This table covers 7 hydrogen interstitials. Their maximum shift of a host atom and density of states near the Fermi level come from PBE calculations run in VASP.

```
crystal  crystal structure                                                                   defect  max. shift of a host atom (Å)  DOS within 0.4 eV of the Fermi level (states/eV per atom)
CrSi2               I4/mmm                                         H interstitial, cell of 28 atoms                            0.2                                                       0.18
CuPt                P4/mmm                                         H interstitial, cell of 25 atoms                            0.1                                                       0.69
Si11C                   Pm                                         H interstitial, cell of 25 atoms                            1.0                                                       0.11
TiB2                P6/mmm                                         H interstitial, cell of 25 atoms                            0.0                                                       0.17
ZrN                 I4/mmm  H interstitial, −3% biaxial strain in the (001) plane, cell of 33 atoms                            0.1                                                       0.30
AlInSbN               P3m1                                         H interstitial, cell of 37 atoms                            0.6                                                       0.24
Ru2B3             P6_3/mmc                                         H interstitial, cell of 41 atoms                            0.0                                                       0.23
```

Sorting by the density of states near the Fermi level leaves the maximum shift of a host atom without a clear pattern.